**Computed volume per atom and density of states near the Fermi level for crystals that contain hafnium**

The volume per atom and density of states near the Fermi level of the 11 crystals that contain hafnium in the following table are calculated values, obtained with MS2 as implemented in VASP. The mean atomic mass needs no calculation of the crystal and is obtained from the formula alone.

| crystal | structure | volume per atom (Å³) | mean atomic mass (u) | DOS within 0.2 eV of the Fermi level (states/eV per atom) |
|---|---|---|---|---|
| HfVCN | P4/mmm | 10.5 | 63.9 | 0.6 |
| HfTaCN | P4/mmm | 11.2 | 96.4 | 0.3 |
| HfNbCN | P4/mmm | 11.4 | 74.4 | 0.4 |
| Hf2TiC3 | P-3m1 | 11.6 | 73.5 | 0.1 |
| HfO | P-62m | 12.2 | 97.2 | 0.0 |
| HfC | rock salt | 12.3 | 95.3 | 0.1 |
| Hf2SN | P4/mmm | 14.1 | 100.8 | 0.5 |
| Hf2SN | Pmm2 | 14.3 | 100.8 | 0.5 |
| Hf3Pd5 | P4/mmm | 16.8 | 133.4 | 0.5 |
| Hf2TeN | Pmm2 | 17.3 | 124.6 | 0.5 |
| MgHf | WC type | 21.2 | 101.4 | 0.6 |

There is a general tendency for the volume per atom to be larger in crystals whose mean atomic mass is higher. This is not without exceptions. HfTaCN, whose mean atomic mass of 96.4 u is higher than that of Hf2TiC3 (73.5 u), has a volume per atom of 11.2 Å³, which is smaller than the 11.6 Å³ of Hf2TiC3.

Another case of this kind is found in Hf3Pd5 and MgHf. At 133.4 u, the mean atomic mass of Hf3Pd5 is higher than the 101.4 u of MgHf, but the volume per atom of Hf3Pd5, 16.8 Å³, is smaller than the 21.2 Å³ of MgHf. Averaged over the 5 entries that contain carbon, the volume per atom is 11.4 Å³, compared with 16.0 Å³ for the rest. The volume per atom ranges from 10.5 Å³ for HfVCN up to 21.2 Å³ for MgHf. Hf2SN (Pmm2) and MgHf nearly match in mean atomic mass, at 100.8 u and 101.4 u, but not in volume per atom, where they give 14.3 Å³ and 21.2 Å³.